Below are 7 point defects in crystals that contain tellurium with their maximum atomic spin moment and defect formation energy. The values come from PBEsol calculations run in SIESTA.

```
crystal   crystal structure                                                               defect  max. spin moment of an atom (μB)  defect formation energy (eV)
Cd3TeSe2               P3m1                           Cd vacancy (site 4 of 6), cell of 35 atoms                              0.00                           2.6
Ga2TeS2              I4_1md                                  Ga-on-Te antisite, cell of 30 atoms                              0.48                           2.1
K4SnTe4               P-43m                                         Sn vacancy, cell of 35 atoms                              0.64                           3.1
WTe2                      –                            W-on-Te antisite, sheet, cell of 36 atoms                              1.13                           4.6
MoTe2                     –                           Mo-on-Te antisite, sheet, cell of 36 atoms                              1.27                           3.8
ZnCoTe2               P-4m2  Te vacancy, +3% biaxial strain in the (001) plane, cell of 31 atoms                              1.77                           3.7
MnBi2Te4                  –                   Te vacancy (next to 3 Bi), sheet, cell of 27 atoms                              4.45                           1.3
```

No clear trend links the defect formation energies to the maximum atomic spin moments in these data. Among these crystals, the Te vacancy in MnBi2Te4 has the largest maximum atomic spin moment (4.45 μB) and the Cd vacancy in Cd3TeSe2 the smallest maximum atomic spin moment (0.00 μB).

These energies are for neutral defects. The pure elements serve as the source and sink of atoms.